I computed the mean nearest-neighbour distance and surface energy for 15 films with (010) faces with PET-MAD-S 1.6, using UPET 0.3.1, and collect the results in the following table.

\begin{tabular}{lrrrr}
\hline
crystal & crystal structure & film & mean nearest-neighbour distance (Å) & surface energy (J/m²) \\
\hline
SrPb(010) & Cmcm & 18.3 Å & 3.3183 & 0.34 \\
Sb2Te3(010) & Immm & 6.3 Å & 2.8576 & 0.19 \\
Cd3Te2Se(010) & Imm2 & 13.8 Å & 2.7040 & 0.27 \\
NbW3(010) & Cmmm & 9.0 Å & 2.6984 & 3.19 \\
BiSI(010) & Pnma & 8.3 Å & 2.6825 & 0.28 \\
ZrHfSi2(010) & Pmc2\_1 & 10.6 Å & 2.5438 & 2.31 \\
W3MoSi8(010) & Cmmm & 7.9 Å & 2.5378 & 2.14 \\
Cu3Pt(010) & C2/m & 6.8 Å & 2.4996 & 1.95 \\
W3Si4Ge2(010) & C2/m & 4.6 Å & 2.4982 & 1.99 \\
Al3GaSb3P(010) & Cm & 4.2 Å & 2.4649 & 0.54 \\
PdPtSiGe(010) & P2\_1/m & 3.6 Å & 2.4079 & 1.01 \\
Ga2In3As2P3(010) & Cm & 4.1 Å & 2.3883 & 0.55 \\
Al3As2P(010) & Cc & 11.9 Å & 2.3837 & 0.91 \\
NiPtGe2(010) & P2\_1/m & 7.2 Å & 2.3639 & 1.41 \\
LuTaO4(010) & Pc & 5.0 Å & 1.9457 & 0.88 \\
\hline
\end{tabular}

I find the largest mean nearest-neighbour distance for SrPb(010) (3.3183 Å) and the smallest for LuTaO4(010) (1.9457 Å). In this table I find no clear relation between the mean nearest-neighbour distance and the surface energy. For NbW3(010) the mean nearest-neighbour distance is 2.6984 Å, for BiSI(010) it is 2.6825 Å, nearly the same value. The surface energy, in contrast, is 3.19 J/m² for NbW3(010) and 0.28 J/m² for BiSI(010).